### Calculated band gaps of crystals that contain magnesium

Calculated values of band gaps follow for 7 crystals that contain magnesium. Method: LDA. Program: GPAW 26.7.0. Geometries come from an earlier relaxation with rev-vdW-DF2. The column of mean atomic mass needs no calculation, only the formula.

```
crystal     structure  mean atomic mass (u)  band gap (eV)
MgSnTe2         P-6m2                  99.6            0.0
MgCdSn2Se4       P2/m                  86.3            0.0
MgPb5Se2S4       Amm2                 112.2            0.6
MgGe2Sn3O6       P4mm                  51.8            1.3
MgSn3O4          I4mm                  55.6            1.4
MgTiO3            R-3                  24.0            3.5
Li2Mg3F8         R-3m                  18.4            6.8
```

Among the crystals, the 4 that contain tin average 0.7 eV in band gap. The others average 3.6 eV. A larger band gap tends to go with a lower mean atomic mass, though not in every case. MgPb5Se2S4 and MgCdSn2Se4 are an exception. The band gap of MgPb5Se2S4, 0.6 eV, exceeds that of MgCdSn2Se4, 0.0 eV, yet the mean atomic mass of MgPb5Se2S4 is higher: 112.2 u against 86.3 u.

As a rule, LDA underestimates band gaps relative to measurement. A calculated crystal is not necessarily one that can be made, and some of those here exist only on paper.